**Table of density of states near the Fermi level, change in volume per atom and distance to the site's neighbours for point defects in crystals that contain sulfur**

This memo covers 11 point defects in crystals that contain sulfur. For each one the table gives the density of states near the Fermi level, change in volume per atom and distance to the site's neighbours, calculated with rev-vdW-DF2 in CP2K 2026.2.

| crystal | crystal structure | defect | DOS within 0.4 eV of the Fermi level (states/eV per atom) | change in volume (%) | mean distance to neighbours (Å) |
|---|---|---|---|---|---|
| HfSnTe2S2 | P3m1 | Bi-doped, −0.5% biaxial strain in the (0001) plane, cell of 24 atoms | 0.350 | 1.034 | 2.9251 |
| NbSnSeS3 | P3m1 | W-doped, cell of 24 atoms | 0.324 | 0.446 | 2.5096 |
| TiSnSe2S2 | P2/m | Nb-doped, cell of 24 atoms | 0.329 | -1.796 | 2.5251 |
| Ta3NbS8 | C2/m | 12.5% P | 0.441 | 0.402 | 2.4769 |
| TaWS4 | P-3m1 | 4.17% As | 0.350 | 0.589 | 2.6520 |
| NbWTe2S2 | P-6m2 | 25% P | 0.694 | -0.814 | 2.4552 |
| TiSn2Se5S | Cm | Bi-doped, cell of 27 atoms | 0.320 | 1.560 | 2.8694 |
| HfNbS4 | P-3m1 | 6.25% Bi | 0.347 | 3.842 | 3.0029 |
| TaSnSe2S2 | P3m1 | 25% Cl | 0.375 | -0.687 | 2.6272 |
| NbS2 | P6_3/mmc | 25% P | 0.501 | 0.490 | 2.3749 |
| CuAsS | Pnma | 12.5% P | 0.103 | -1.358 | 2.3396 |

No crystal in the table exceeds HfNbS4 with 6.25% Bi in distance to the site's neighbours (3.0029 Å), and none falls below CuAsS with 12.5% P (2.3396 Å). Sorting the table by change in volume per atom puts most crystals in a similar order by distance to the site's neighbours, so a larger change in volume per atom usually means a larger distance to the site's neighbours. One exception is NbS2 with 25% P: its change in volume per atom is larger than that of Nb-doped TiSnSe2S2 (0.490 % against -1.796 %), yet its distance to the site's neighbours is smaller (2.3749 Å against 2.5251 Å). W-doped NbSnSeS3 and TaSnSe2S2 with 25% Cl are a second exception: W-doped NbSnSeS3 has the larger change in volume per atom (0.446 % against -0.687 %), yet its distance to the site's neighbours of 2.5096 Å is smaller than the 2.6272 Å of TaSnSe2S2 with 25% Cl.